For 9 crystals that contain molybdenum, the volume per atom, formation energy and density given in the table were obtained from MS0 calculations performed with VASP 6.6.1. The column of mean atomic masses is derived from the formulas and is not a result of the calculations.

| crystal | volume per atom (Å³) | formation energy (eV/atom) | mean atomic mass (u) | density (g/cm³) |
|---|---|---|---|---|
| WMoSe6 (P4/n) | 30.593 | -0.08 | 94 | 5.1 |
| NbMo3 (Fm-3m) | 16.038 | -0.09 | 95 | 9.9 |
| TaMo3 (Fm-3m) | 15.963 | -0.12 | 117 | 12.2 |
| Mo6As5P (P-62m) | 15.582 | -0.29 | 82 | 8.7 |
| Mo3As2P (R32) | 15.329 | -0.33 | 78 | 8.5 |
| Mo3AsP2 (R32) | 14.832 | -0.42 | 71 | 7.9 |
| RuMo (CsCl type) | 14.829 | 0.34 | 99 | 11.0 |
| WMoO6 (P4/n) | 13.692 | -2.08 | 47 | 5.7 |
| WMoSiC (Pmm2) | 12.809 | 0.23 | 80 | 10.4 |

The density is highest for TaMo3 (12.2 g/cm³) and lowest for WMoSe6 (5.1 g/cm³). Across the table, the density generally follows the mean atomic mass: where the mean atomic mass is higher, the density is usually higher too.

This trend does not hold for every pair, however. Of WMoSe6 and Mo3As2P, WMoSe6 has the higher mean atomic mass (94 u against 78 u), yet its density (5.1 g/cm³) is lower than that of Mo3As2P (8.5 g/cm³). The atoms of WMoSe6 take up more room than those of Mo3As2P (30.593 Å³ against 15.329 Å³ per atom), and this outweighs their greater mass, so that WMoSe6 is the less dense of the two. Averaged over the 3 crystals that contain tungsten, the density is 7.1 g/cm³, compared with 9.7 g/cm³ for the others.